We calculate the degree of spin polarisation near the Fermi level, density of states near the Fermi level and maximum atomic spin moment of 8 crystals that contain iron with RPBE, running GPAW, and collect the results in this table. A prior relaxation with PBEsol provides the crystal structures for these calculations. The mean atomic mass does not come from the calculations. It follows directly from the formula.

| crystal | structure | degree of spin polarisation (%) | DOS within 0.2 eV of the Fermi level (states/eV per atom) | max. spin moment of an atom (μB) | mean atomic mass (u) |
|---|---|---|---|---|---|
| ScFe2BiO6 | R3 | 100.0 | 0.50 | 3.62 | 46.16 |
| Fe2CoPd3 | Amm2 | 72.1 | 0.96 | 2.86 | 81.65 |
| NaLaTaFeO6 | F-43m | 100.0 | 0.39 | 0.91 | 49.47 |
| TiFeSb2O6 | Pmm2 | 84.2 | 0.17 | 3.41 | 44.32 |
| ScTaFeRu | P4mm | 37.6 | 0.35 | 0.34 | 95.71 |
| Fe5Co4Pd | P4/m | 71.0 | 0.90 | 2.71 | 62.14 |
| LiFeAgTe2 | C2/m | 62.6 | 0.73 | 2.81 | 85.17 |
| CrFeTe2 | P-3m1 | 77.3 | 0.45 | 2.89 | 90.76 |

- Across these crystals, the degree of spin polarisation near the Fermi level and the density of states near the Fermi level do not relate in any obvious pattern.
- The mean density of states near the Fermi level is 0.35 states/eV per atom among the 3 crystals that contain oxygen and 0.68 states/eV per atom among the others.
- The table's highest density of states near the Fermi level belongs to Fe2CoPd3 (0.96 states/eV per atom), its lowest to TiFeSb2O6 (0.17 states/eV per atom).